## Calculated density of states near the Fermi level, formation energy and mean nearest-neighbour distance of crystals of four elements

We report the calculated density of states near the Fermi level, formation energy and mean nearest-neighbour distance of 9 crystals of four elements. All values come from PBEsol runs in VASP.

\begin{tabular}{lrrr}
\hline
crystal & DOS within 0.2 eV of the Fermi level (states/eV per atom) & formation energy (eV/atom) & mean nearest-neighbour distance (Å) \\
\hline
Al3GaSb3N (Cm) & 0.16 & -0.10 & 2.289 \\
Ti2VCN2 (I4/mmm) & 0.40 & -1.46 & 2.070 \\
Sr2CeWS6 (P4/mmm) & 0.47 & -1.24 & 2.633 \\
TiNiIr2Si4 (Pm) & 0.54 & -0.47 & 2.335 \\
ZrNb3C2N2 (Pm) & 0.55 & -0.82 & 2.216 \\
ZrHf2AsC (R3m) & 0.57 & -0.68 & 2.444 \\
ScPb2BiS6 (Fm-3m) & 0.62 & -0.31 & 2.669 \\
La2CoCuSb4 (P-4m2) & 0.69 & -0.69 & 2.870 \\
TiNi3Ru3Mo (P4mm) & 0.78 & -0.19 & 2.553 \\
\hline
\end{tabular}

Among these crystals, the density of states near the Fermi level of TiNi3Ru3Mo is highest, at 0.78 states/eV per atom. That of Al3GaSb3N is lowest, at 0.16 states/eV per atom. A higher density of states near the Fermi level mostly goes with a larger mean nearest-neighbour distance. ZrNb3C2N2 departs from this trend: its density of states near the Fermi level of 0.55 states/eV per atom exceeds the 0.47 states/eV per atom of Sr2CeWS6, yet its mean nearest-neighbour distance of 2.216 Å is smaller than the 2.633 Å of Sr2CeWS6. Likewise, TiNi3Ru3Mo combines a higher density of states near the Fermi level than ScPb2BiS6 (0.78 states/eV per atom vs. 0.62 states/eV per atom) with a smaller mean nearest-neighbour distance (2.553 Å vs. 2.669 Å).